The table below lists density of states near the Fermi level and density for 6 crystals that contain rhodium. All values were calculated with BEEF-vdW in VASP 6.6.1.

```
crystal        structure  DOS within 0.2 eV of the Fermi level (states/eV per atom)  density (g/cm³)
In2Rh       antifluorite                                                       0.55              8.3
PtRhMo6             Pm-3                                                       1.26             11.6
Al4CuRh             C2/m                                                       0.30              5.2
RhSn               P2_13                                                       0.33             10.3
Al4Co2RhRu        I4/mmm                                                       0.30              7.0
TaRh              P4/mmm                                                       0.79             14.7
```

As a general tendency, the density of states near the Fermi level is higher in crystals whose density is higher. Compare RhSn and In2Rh: the density is higher for RhSn (10.3 g/cm³ against 8.3 g/cm³), while the density of states near the Fermi level of RhSn is lower (0.33 states/eV per atom against 0.55 states/eV per atom). At the two ends of the density range sit TaRh, with 14.7 g/cm³, and Al4CuRh, with 5.2 g/cm³.